## Formation energy, volume per atom and band gap of crystals that contain lead, calculated values

The following table gives the formation energy, volume per atom and band gap for 19 crystals that contain lead. These values come from SCAN calculations carried out in VASP 6.6.1. Mean atomic masses are obtained from the formula and are not results of the calculations.

```json
[
  {"crystal": "Sn4Pb2Se5S (Cm)", "formation energy (eV/atom)": -0.4538, "volume per atom (Å³)": 28.020, "band gap (eV)": 0.2, "mean atomic mass (u)": 109.68},
  {"crystal": "Li2CdPb (P-6m2)", "formation energy (eV/atom)": -0.0186, "volume per atom (Å³)": 21.800, "band gap (eV)": 0.0, "mean atomic mass (u)": 83.37},
  {"crystal": "Ca3PbSe4 (Pmmm)", "formation energy (eV/atom)": -1.8454, "volume per atom (Å³)": 26.946, "band gap (eV)": 2.1, "mean atomic mass (u)": 80.41},
  {"crystal": "K2PbPBr (Cmmm)", "formation energy (eV/atom)": -0.7111, "volume per atom (Å³)": 35.230, "band gap (eV)": 0.0, "mean atomic mass (u)": 79.25},
  {"crystal": "Pb4Se3S (Pmmm)", "formation energy (eV/atom)": -0.6070, "volume per atom (Å³)": 28.375, "band gap (eV)": 0.5, "mean atomic mass (u)": 137.22},
  {"crystal": "SiPb (I-4m2)", "formation energy (eV/atom)": 0.6194, "volume per atom (Å³)": 23.808, "band gap (eV)": 0.0, "mean atomic mass (u)": 117.64},
  {"crystal": "Ge5Sn2Pb3 (I-4m2)", "formation energy (eV/atom)": 0.1512, "volume per atom (Å³)": 30.579, "band gap (eV)": 0.0, "mean atomic mass (u)": 122.22},
  {"crystal": "Ge9Pb (R3m)", "formation energy (eV/atom)": 0.0813, "volume per atom (Å³)": 24.634, "band gap (eV)": 0.0, "mean atomic mass (u)": 86.09},
  {"crystal": "Li2MgPb (Heusler)", "formation energy (eV/atom)": -0.4169, "volume per atom (Å³)": 19.094, "band gap (eV)": 0.0, "mean atomic mass (u)": 61.35},
  {"crystal": "WMoPb2O8 (I-4)", "formation energy (eV/atom)": -2.0503, "volume per atom (Å³)": 14.649, "band gap (eV)": 3.0, "mean atomic mass (u)": 68.52},
  {"crystal": "GeSnPb2 (P-4m2)", "formation energy (eV/atom)": 0.1472, "volume per atom (Å³)": 34.859, "band gap (eV)": 0.0, "mean atomic mass (u)": 151.44},
  {"crystal": "Si3GeSnPb3 (Cm)", "formation energy (eV/atom)": 0.3140, "volume per atom (Å³)": 29.358, "band gap (eV)": 0.0, "mean atomic mass (u)": 112.15},
  {"crystal": "Al2SnPbO6 (P4/mmm)", "formation energy (eV/atom)": -2.1257, "volume per atom (Å³)": 10.219, "band gap (eV)": 0.0, "mean atomic mass (u)": 47.59},
  {"crystal": "Si2Ge3SnPbC (Pm)", "formation energy (eV/atom)": 0.3173, "volume per atom (Å³)": 22.657, "band gap (eV)": 0.0, "mean atomic mass (u)": 76.50},
  {"crystal": "Pb3Te2Se (C2/m)", "formation energy (eV/atom)": -0.4637, "volume per atom (Å³)": 32.506, "band gap (eV)": 0.8, "mean atomic mass (u)": 159.30},
  {"crystal": "HfPbBi2O6 (Pmm2)", "formation energy (eV/atom)": -1.8150, "volume per atom (Å³)": 16.958, "band gap (eV)": 1.1, "mean atomic mass (u)": 89.96},
  {"crystal": "GeSn2Pb3 (P3m1)", "formation energy (eV/atom)": 0.1059, "volume per atom (Å³)": 35.837, "band gap (eV)": 0.0, "mean atomic mass (u)": 155.27},
  {"crystal": "ZnBePb2As4 (I-42m)", "formation energy (eV/atom)": -0.0816, "volume per atom (Å³)": 24.695, "band gap (eV)": 0.0, "mean atomic mass (u)": 98.56},
  {"crystal": "Ba2TiPbO6 (P4/mmm)", "formation energy (eV/atom)": -2.6885, "volume per atom (Å³)": 14.153, "band gap (eV)": 1.0, "mean atomic mass (u)": 62.57}
]
```

A higher formation energy is, in most cases, accompanied by a smaller band gap. The trend does not hold for Sn4Pb2Se5S and Al2SnPbO6. Although the formation energy of Sn4Pb2Se5S is higher (-0.4538 eV/atom compared with -2.1257 eV/atom), its band gap is larger, at 0.2 eV against 0.0 eV. Crystals that contain oxygen, 4 in number, have a mean formation energy of -2.1699 eV/atom, whereas the others have one of -0.1908 eV/atom.

Calculations of this kind do not show whether all of these crystals can be made, and some exist only on paper.